The table below lists the volume per atom, density and band gap of 6 crystals of space group C2. I calculate all values with PBEsol in the unnamed plane-wave code.

| crystal | volume per atom (Å³) | density (g/cm³) | band gap (eV) |
|---|---|---|---|
| Zr3Hf2AlN6 | 11.174 | 9.185 | 0.000 |
| InCuSeS | 22.399 | 5.364 | 0.000 |
| Cu4PdSn | 13.463 | 9.853 | 0.000 |
| La2AuPt3Si2Sn2 | 20.927 | 10.741 | 0.000 |
| Mg4CdHg5Te10 | 33.983 | 6.080 | 0.442 |
| TiZnCu2Se2S2 | 19.787 | 4.851 | 0.533 |

TiZnCu2Se2S2 has the lowest density, 4.851 g/cm³, and La2AuPt3Si2Sn2 the highest, 10.741 g/cm³. The density and the band gap mostly run against each other. A higher density usually comes with a smaller band gap. Compare Mg4CdHg5Te10 with InCuSeS. The density is 6.080 g/cm³ for Mg4CdHg5Te10 and 5.364 g/cm³ for InCuSeS. The band gap is 0.442 eV and 0.000 eV. So Mg4CdHg5Te10 has the higher density and yet the larger band gap.

PBEsol usually gives band gaps smaller than the measured values. Whether all of these crystals can be made is not something these calculations show, and some exist only on paper.